For 9 point defects in crystals that contain germanium, the gap between filled and empty levels and maximum atomic spin moment were calculated with PBE0@PBE using GPAW 26.7.0, and the results are collected below. Before these calculations, all structures had been relaxed with r2SCAN.

| crystal | crystal structure | defect | gap between filled and empty levels (eV) | max. spin moment of an atom (μB) |
|---|---|---|---|---|
| Hf2SiGeO8 | I-4 | Ta-doped, cell of 24 atoms | 3.1 | 0.72 |
| SiGeO4 | C222_1 | P-doped, cell of 24 atoms | 3.4 | 0.32 |
| GeO2 | rutile | N-doped, cell of 24 atoms | 3.6 | 0.30 |
| SiGe5N8 | Pm | C-doped, cell of 28 atoms | 2.6 | 0.24 |
| Si5GeN8 | Pm | C-doped, cell of 28 atoms | 2.7 | 0.23 |
| Si3Ge3N8 | R3 | N vacancy (next to 1 Ge and 2 Si), cell of 27 atoms | 1.7 | 0.20 |
| SiGeN2O | Cc | N vacancy (next to 2 Ge and 1 Si), cell of 29 atoms | 2.0 | 0.18 |
| Si2GeN4 | Pm | Sb-doped, cell of 28 atoms | 2.0 | 0.17 |
| Si2GeO6 | C2 | 25% Ga | 0.8 | 0.14 |

As a rule, the maximum atomic spin moment and the gap between filled and empty levels go up together here, though not in every case. Ta-doped Hf2SiGeO8 and N-doped GeO2 go against this: Ta-doped Hf2SiGeO8 has a maximum atomic spin moment of 0.72 μB and N-doped GeO2 one of 0.30 μB, but the gap between filled and empty levels is 3.1 eV for Ta-doped Hf2SiGeO8 and 3.6 eV for N-doped GeO2, so that of Ta-doped Hf2SiGeO8 is smaller. Averaged over the 5 crystals that contain nitrogen, the maximum atomic spin moment is 0.20 μB. For the rest it is 0.37 μB.